# Log entry: lattice parameter c and density of crystals of space group Pmc2_1

I calculated the lattice parameter c and density of 9 crystals of space group Pmc2_1 with r2SCAN+SOC in the unnamed plane-wave code, and the table below lists the results. The mean atomic mass is not a result of the calculations. It follows from the formula.

```
crystal  c (Å)  density (g/cm³)  mean atomic mass (u)
SrTaNO2   5.77            7.900                  62.9
PdPtSi2   5.57            9.961                  89.4
PdIrGe2   5.57           11.628                 111.0
MoSnO5    5.45            4.382                  42.1
WSnO5     5.43            5.757                  54.6
NiIrSi2   5.37            9.723                  76.8
NiPdSi2   5.36            6.898                  55.3
NiPtSi2   5.36            9.575                  77.5
CoNiSi2   5.16            6.176                  43.4
```

I see a tendency for the mean atomic mass to be higher where the density is higher. NiIrSi2 and NiPtSi2 do not fit the trend: density 9.723 g/cm³ against 9.575 g/cm³, yet mean atomic mass 76.8 u against 77.5 u, so the mean atomic mass of NiIrSi2 is lower. Mean density: 6.013 g/cm³ over the 3 crystals that contain oxygen, 8.994 g/cm³ over all others. The density runs from 4.382 g/cm³ for MoSnO5 up to 11.628 g/cm³ for PdIrGe2.